## Computed formation energy, density of states near the Fermi level and Fermi velocity of crystals that contain silicon

In SIESTA, we ran PBE calculations on 9 crystals that contain silicon. The table holds the resulting formation energy, density of states near the Fermi level and Fermi velocity. Keep in mind that the mean atomic mass is given by the formula. It is not an output of the calculations.

| crystal | mean atomic mass (u) | formation energy (eV/atom) | DOS within 0.2 eV of the Fermi level (states/eV per atom) | mean Fermi velocity (×10⁵ m/s) |
|---|---|---|---|---|
| BaScSiGe (Amm2) | 70.8 | −0.53 | 0.77 | 2.7 |
| W2SiC (Pmm2) | 101.9 | 0.11 | 0.50 | 3.3 |
| ZrWSi (P3m1) | 101.0 | 0.04 | 0.55 | 3.8 |
| ZrTiSi2 (Pmmm) | 48.8 | −0.53 | 0.53 | 4.3 |
| TiWSi2 (P-6m2) | 72.0 | −0.27 | 0.43 | 4.5 |
| TaAlSiC (R3m) | 62.0 | −0.21 | 0.27 | 6.4 |
| NiSiGe (half-Heusler) | 53.1 | −0.17 | 0.34 | 7.8 |
| SiGe2C (Pmm2) | 46.3 | 0.43 | 0.22 | 9.2 |
| SiC (WC type) | 20.0 | 1.07 | 0.29 | 10.9 |

With 0.77 states/eV per atom, the density of states near the Fermi level of BaScSiGe is the highest in this table. The density of states near the Fermi level of SiGe2C, 0.22 states/eV per atom, is the lowest. As a tendency, a crystal with a higher density of states near the Fermi level has a lower Fermi velocity.

Not every pair fits. Take ZrWSi (density of states near the Fermi level 0.55 states/eV per atom, Fermi velocity 3.8 ×10⁵ m/s) and W2SiC (density of states near the Fermi level 0.50 states/eV per atom, Fermi velocity 3.3 ×10⁵ m/s): ZrWSi has the higher density of states near the Fermi level, yet its Fermi velocity is higher. Among the crystals in the table, 4 contain carbon. Their mean density of states near the Fermi level is 0.32 states/eV per atom, compared with 0.52 states/eV per atom for all others.